For 11 crystals of space group Amm2, the minimum direct gaps were calculated with HSE06@PBE, using GPAW. The results are given in the table below. All calculations use crystal structures that had previously been relaxed with r2SCAN. Unlike the other columns, the mean atomic mass is not calculated but taken from the formula.

| crystal | mean atomic mass (u) | minimum direct gap (eV) |
|---|---|---|
| BaHf2PbO6 | 80 | 5.149 |
| Li5PS4Cl2 | 22 | 4.010 |
| NaLiTa2Se6 | 87 | 2.181 |
| NbSn2BiO6 | 64 | 3.479 |
| Si7Sn | 39 | 0.840 |
| TaPb2BiO6 | 90 | 2.862 |
| MgZn3O4 | 36 | 2.973 |
| ZnCd3Te2Se2 | 102 | 1.176 |
| K2TaNbO6 | 45 | 3.828 |
| Ca2NbBiO6 | 48 | 4.548 |
| NbAlSn2O6 | 45 | 2.856 |

The minimum direct gap is largest for BaHf2PbO6, at 5.149 eV, and smallest for Si7Sn, at 0.840 eV. The mean atomic mass and the minimum direct gap show no clear relation in this table. Among the crystals listed, 7 contain oxygen. Their mean minimum direct gap is 3.671 eV, compared with 2.052 eV for the rest.